### Crystals that contain silver with their calculated Debye temperature and shear modulus

Listed are 9 crystals that contain silver and their Debye temperature and shear modulus. The calculations used PET-OMAD-S and were carried out in UPET.

```
crystal       structure  elastic Debye temperature (K)  shear modulus (GPa)
AgI         zinc blende                             94                 4.70
NaAgCl2          P4/mmm                            224                13.55
Ag3PdSn4           P2/m                            164                16.00
Li4AlAgSn2         C2/m                            248                17.39
AlAg              P-3m1                            223                19.38
InAg2Au            P3m1                            184                25.05
Cd2AgCCl           Imma                            250                26.88
MgSc2AlAg4       P4/nmm                            271                29.93
HfAg2MoO6           R-3                            409                63.77
```

In most pairs of crystals, the one with the higher Debye temperature also has the higher shear modulus. Not every crystal fits. NaAgCl2 has the higher Debye temperature (224 K, against 184 K for InAg2Au) but the lower shear modulus (13.55 GPa, against 25.05 GPa).

Such calculations leave open whether every one of these crystals can be made. Some of them exist only on paper.